# Surface energy, band gap, mean nearest-neighbour distance and ionisation energy for films with (010) faces that contain phosphorus

The following table contains calculated surface energy, band gap, mean nearest-neighbour distance and ionisation energy for 12 films with (010) faces that contain phosphorus. All calculations used PBEsol and were run in the unnamed plane-wave code.

```json
[
  {"crystal": "AlGa3PN3(010)", "crystal structure": "Cm", "film": "6.7 Å", "surface energy (J/m²)": 0.92, "band gap (eV)": 1.6, "mean nearest-neighbour distance (Å)": 1.92, "ionisation energy (eV)": 5.402},
  {"crystal": "Ga4SbAsP2(010)", "crystal structure": "Cm", "film": "4.0 Å", "surface energy (J/m²)": 0.55, "band gap (eV)": 1.5, "mean nearest-neighbour distance (Å)": 2.35, "ionisation energy (eV)": 5.258},
  {"crystal": "Ga5InP6(010)", "crystal structure": "Cm", "film": "5.8 Å", "surface energy (J/m²)": 0.89, "band gap (eV)": 0.3, "mean nearest-neighbour distance (Å)": 2.35, "ionisation energy (eV)": 5.442},
  {"crystal": "AlGaAsP(010)", "crystal structure": "Cm", "film": "11.8 Å", "surface energy (J/m²)": 0.84, "band gap (eV)": 1.0, "mean nearest-neighbour distance (Å)": 2.37, "ionisation energy (eV)": 5.326},
  {"crystal": "AlGa3As2P2(010)", "crystal structure": "Cm", "film": "5.9 Å", "surface energy (J/m²)": 0.86, "band gap (eV)": 0.3, "mean nearest-neighbour distance (Å)": 2.37, "ionisation energy (eV)": 5.292},
  {"crystal": "AlGa4InAs2P4(010)", "crystal structure": "Cm", "film": "11.9 Å", "surface energy (J/m²)": 0.83, "band gap (eV)": 0.8, "mean nearest-neighbour distance (Å)": 2.38, "ionisation energy (eV)": 5.218},
  {"crystal": "In5AsP3N(010)", "crystal structure": "Imm2", "film": "4.1 Å", "surface energy (J/m²)": 0.55, "band gap (eV)": 0.5, "mean nearest-neighbour distance (Å)": 2.38, "ionisation energy (eV)": 4.960},
  {"crystal": "AlGaIn2As3P(010)", "crystal structure": "Cm", "film": "4.1 Å", "surface energy (J/m²)": 0.55, "band gap (eV)": 1.7, "mean nearest-neighbour distance (Å)": 2.41, "ionisation energy (eV)": 5.348},
  {"crystal": "Al3SbAsP(010)", "crystal structure": "Cm", "film": "8.2 Å", "surface energy (J/m²)": 0.74, "band gap (eV)": 1.0, "mean nearest-neighbour distance (Å)": 2.41, "ionisation energy (eV)": 5.336},
  {"crystal": "AlIn4Sb2P3(010)", "crystal structure": "R3m", "film": "6.4 Å", "surface energy (J/m²)": 0.60, "band gap (eV)": 0.4, "mean nearest-neighbour distance (Å)": 2.54, "ionisation energy (eV)": 5.044},
  {"crystal": "CdPbAsP(010)", "crystal structure": "Cc", "film": "12.9 Å", "surface energy (J/m²)": 0.52, "band gap (eV)": 0.2, "mean nearest-neighbour distance (Å)": 2.57, "ionisation energy (eV)": 4.900},
  {"crystal": "In5Sb2AsP2(010)", "crystal structure": "Cm", "film": "8.7 Å", "surface energy (J/m²)": 0.51, "band gap (eV)": 1.0, "mean nearest-neighbour distance (Å)": 2.60, "ionisation energy (eV)": 4.889}
]
```

On the whole, the surface energy tends to be higher where the ionisation energy is higher. AlGaIn2As3P(010) and AlGa4InAs2P4(010) provide a counterexample. The ionisation energy of AlGaIn2As3P(010) is higher (5.348 eV against 5.218 eV), but the surface energy of AlGaIn2As3P(010) is lower (0.55 J/m² against 0.83 J/m²). A comparison of Ga4SbAsP2(010) with AlIn4Sb2P3(010) gives a further counter-example. Despite its higher ionisation energy (5.258 eV, against 5.044 eV for AlIn4Sb2P3(010)), Ga4SbAsP2(010) shows a surface energy of 0.55 J/m², which is lower than the value of 0.60 J/m² obtained for AlIn4Sb2P3(010). The 7 crystals that contain gallium have a mean ionisation energy of 5.327 eV, compared with 5.026 eV for the remainder. Ga5InP6(010) shows the highest ionisation energy of all entries, 5.442 eV. At the other end of the range lies In5Sb2AsP2(010), with 4.889 eV.